# Maximum atomic spin moment, distance to the site's neighbours and substitution energy in a set of point defects in crystals that contain manganese

Calculations with PBE, performed in the unnamed plane-wave code, provide the maximum atomic spin moment, distance to the site's neighbours and substitution energy of the 9 point defects in crystals that contain manganese tabulated below.

```
crystal    crystal structure                      defect  max. spin moment of an atom (μB)  mean distance to neighbours (Å)  substitution energy (eV)
MnCd2S3                 P3m1  Se-doped, cell of 24 atoms                             4.193                             2.61                       0.2
TiMn2SnO6                 R3  In-doped, cell of 40 atoms                             4.038                             2.20                       4.5
Mn3PdTe4                C2/m  Li-doped, cell of 32 atoms                             3.883                             2.92                      −1.4
MnAl2O4               spinel  Fe-doped, cell of 56 atoms                             3.866                             2.00                       1.3
MnPt3             Cu3Au type  Cu-doped, cell of 32 atoms                             3.783                             2.77                       1.0
KMn2As2               I4/mmm  Cu-doped, cell of 25 atoms                             3.147                             2.45                       0.4
MnO2                  P4_2nm   N-doped, cell of 36 atoms                             2.224                             1.86                       3.4
LaMn2Si2              I4/mmm  Ga-doped, cell of 25 atoms                             2.037                             2.47                       0.9
Ti2MnOs              Heusler  Zn-doped, cell of 32 atoms                             0.481                             2.70                       0.2
```

In general, the distance to the site's neighbours is smaller where the substitution energy is higher. The trend does not hold for all pairs. The substitution energy of Cu-doped MnPt3 is higher than that of Se-doped MnCd2S3 (1.0 eV against 0.2 eV), but its distance to the site's neighbours is larger (2.77 Å against 2.61 Å). Separating out the 3 crystals that contain oxygen gives a mean distance to the site's neighbours of 2.02 Å for this subset and 2.65 Å for the others.

The defect energies are given for neutral defects, with atoms exchanged with the pure elements.